# Gap between filled and empty levels and maximum atomic spin moment of point defects in crystals that contain oxygen

Each row gives the gap between filled and empty levels and maximum atomic spin moment of one of 9 point defects in crystals that contain oxygen, as calculated with HSE06+D3(BJ) in the unnamed plane-wave code. Structures had been relaxed with r2SCAN before these calculations.

| crystal | crystal structure | defect | gap between filled and empty levels (eV) | max. spin moment of an atom (μB) |
|---|---|---|---|---|
| Th2SiGeO8 | I-4m2 | In-doped, cell of 48 atoms | 0.000 | 0.062 |
| Mg2ZnO3 | P-3m1 | Cu-doped, cell of 48 atoms | 0.000 | 0.625 |
| MgGa2O4 | Imma | Zn-doped, cell of 56 atoms | 0.246 | 0.214 |
| Zn3TeO6 | R3 | Zn vacancy (site 1 of 3), cell of 39 atoms | 0.522 | 0.335 |
| NbAlO4 | Pbcn | Sn-doped, cell of 48 atoms | 0.813 | 0.431 |
| AlHO2 | Pa-3 | F-doped, cell of 32 atoms | 1.228 | 0.118 |
| Ge2SnO6 | C2 | Bi-doped, cell of 36 atoms | 1.476 | 0.200 |
| ScInSi2O7 | C2 | Sc interstitial, cell of 34 atoms | 1.669 | 0.273 |
| Na2SO4 | Fddd | N-doped, cell of 28 atoms | 2.751 | 0.462 |

In this table, maximum atomic spin moment and gap between filled and empty levels show no clear relation.